Calculated band gap and lattice parameter a of crystals of space group Pm-3m

Using PBE+D3 in SIESTA, we obtain the band gap and lattice parameter a of 12 crystals of space group Pm-3m. The table below lists the results. The mean atomic mass in the table is not a result of the calculations but follows from the formula.

```json
[
  {"crystal": "Ca3SbN", "band gap (eV)": 0.4, "a (Å)": 4.8189, "mean atomic mass (u)": 51.2},
  {"crystal": "Na3LiF4", "band gap (eV)": 6.6, "a (Å)": 4.5361, "mean atomic mass (u)": 19.0},
  {"crystal": "Rb4ClF3", "band gap (eV)": 5.0, "a (Å)": 6.0445, "mean atomic mass (u)": 54.3},
  {"crystal": "Ba3CdF8", "band gap (eV)": 4.6, "a (Å)": 6.0309, "mean atomic mass (u)": 56.4},
  {"crystal": "Mg3CdF8", "band gap (eV)": 4.6, "a (Å)": 5.1384, "mean atomic mass (u)": 28.1},
  {"crystal": "Ca3CdF8", "band gap (eV)": 5.0, "a (Å)": 5.4875, "mean atomic mass (u)": 32.1},
  {"crystal": "NaLi3F4", "band gap (eV)": 7.8, "a (Å)": 4.2384, "mean atomic mass (u)": 15.0},
  {"crystal": "KLi3Br4", "band gap (eV)": 4.3, "a (Å)": 5.8683, "mean atomic mass (u)": 47.4},
  {"crystal": "K3LiBr4", "band gap (eV)": 4.1, "a (Å)": 6.4330, "mean atomic mass (u)": 55.5},
  {"crystal": "Na3LiI4", "band gap (eV)": 4.0, "a (Å)": 6.3102, "mean atomic mass (u)": 72.9},
  {"crystal": "Rb4Cl3F", "band gap (eV)": 4.4, "a (Å)": 6.5109, "mean atomic mass (u)": 58.4},
  {"crystal": "NaLi3I4", "band gap (eV)": 4.2, "a (Å)": 6.0910, "mean atomic mass (u)": 68.9}
]
```

Where the mean atomic mass is higher, the lattice parameter a is mostly larger too. An exception is Ca3SbN: its mean atomic mass of 51.2 u is higher than that of Ca3CdF8 (32.1 u), while its lattice parameter a of 4.8189 Å is smaller than that of Ca3CdF8 (5.4875 Å). Rb4Cl3F has the largest lattice parameter a in the table, 6.5109 Å, and NaLi3F4 has the smallest, 4.2384 Å.